**Exercise: formation energy, shear modulus and volume per atom of crystals of space group Cmc2_1**

The formation energy, shear modulus and volume per atom of 12 crystals of space group Cmc2_1 are given below. These values come from calculations with MACE-MPA-0 in MACE.

```
crystal    formation energy (eV/atom)  shear modulus (GPa)  volume per atom (Å³)
Ba2PbAs2                      -0.8269                   14                35.132
Mg2CdSe2S                     -1.0816                   16                26.814
BaCa2P2                       -1.0900                   20                29.069
BaCa2Bi2                      -0.9105                   16                38.279
NbSi2C3                        0.0426                   86                11.674
Zn2CdTe3                      -0.4938                   18                32.005
Ba2CaAs2                      -1.1294                   14                36.733
Ba2MgAs2                      -1.0252                   18                33.295
ZrMo2N3                       -0.6924                  120                11.003
SiSn2C3                        0.4213                   75                14.236
Cs2TeSe2                      -0.8668                    6                42.298
Al2GaN3                       -1.1513                  107                11.015
```

A tendency appears when we sort by the shear modulus. As the shear modulus becomes higher, the volume per atom mostly becomes smaller. BaCa2Bi2 and Ba2PbAs2 run against this tendency. Although BaCa2Bi2 has the higher shear modulus (16 GPa, compared with 14 GPa for Ba2PbAs2), its volume per atom of 38.279 Å³ is larger than the 35.132 Å³ of Ba2PbAs2.